The table summarizes the density and volume per atom computed for 12 crystals that contain silicon, using the RPBE method as implemented in VASP. Mean atomic masses were obtained from the formulae rather than from the calculations.

```
crystal	mean atomic mass (u)	density (g/cm³)	volume per atom (Å³)
NiSi2 (fluorite)	38.3	4.64	13.7
ZrTi2VSi4 (Pmmm)	43.8	4.73	15.4
SiGeN2O (Cm)	28.9	3.57	13.4
ZrSiO4 (P-3m1)	30.6	2.18	23.2
FeSi (P2_13)	42.0	6.24	11.2
Ni2RuSi6 (I4/mmm)	43.0	5.04	14.2
Pd2SiGe (Pmn2_1)	78.4	8.07	16.1
Pt2Si3 (P6_3/mmc)	94.9	9.58	16.4
Si3Sn (R3m)	50.7	3.43	24.6
Ni2Pt2RuSi4 (P3m1)	80.1	8.73	15.2
Co2RuSi6 (I4/mmm)	43.0	5.21	13.7
Ni4Si3Sn (R3)	54.7	6.86	13.3
```

A broad positive correlation between mean atomic mass and density is observed, with a higher mean atomic mass mostly going together with a higher density. One counterexample is found in Si3Sn, whose mean atomic mass is higher than that of FeSi (50.7 u against 42.0 u) while its density is lower (3.43 g/cm³ against 6.24 g/cm³). The volume per atom of Si3Sn, 24.6 Å³, exceeds that of FeSi, 11.2 Å³, and this is why Si3Sn is the less dense crystal even though its atoms are heavier. The highest density is found for Pt2Si3 (9.58 g/cm³), the lowest for ZrSiO4 (2.18 g/cm³).